Values of mean nearest-neighbour distance and surface energy were calculated for 10 films that contain cobalt using PBE in the unnamed plane-wave code and are tabulated here.

\begin{tabular}{lrrrr}
\hline
crystal & crystal structure & film & mean nearest-neighbour distance (Å) & surface energy (J/m²) \\
\hline
ScTaCo2(110) & P4/mmm & 8.7 Å & 2.5248 & 1.7 \\
CoPd(100) & C2/m & 13.1 Å & 2.5145 & 1.5 \\
Al2Tl2CoAu(11-20) & R-3m & 4.2 Å & 2.5134 & 0.8 \\
TiCo(110) & CsCl type & 8.4 Å & 2.4809 & 1.8 \\
Al4CoAg(11-20) & R-3m & 6.2 Å & 2.4316 & 1.2 \\
FeCo(100) & Cmmm & 9.9 Å & 2.4120 & 2.5 \\
CoNiGe2(010) & Pmn2\_1 & 5.3 Å & 2.3786 & 2.0 \\
HfCoNiSi2(100) & I-4m2 & 7.5 Å & 2.3217 & 2.3 \\
Co2PtSi6(001) & Immm & 11.5 Å & 2.3134 & 1.7 \\
CoF3(10-10) & R-3c & 5.9 Å & 1.8101 & 0.2 \\
\hline
\end{tabular}

Across the table, ScTaCo2(110) is at the top end of the mean nearest-neighbour distance range with 2.5248 Å, and CoF3(10-10) is at the bottom end with 1.8101 Å. Sorting by mean nearest-neighbour distance does not produce any recognizable order in the surface energy. For Al4CoAg(11-20) and FeCo(100), the mean nearest-neighbour distance hardly differs (2.4316 Å against 2.4120 Å), whereas the surface energy differs markedly (1.2 J/m² against 2.5 J/m²).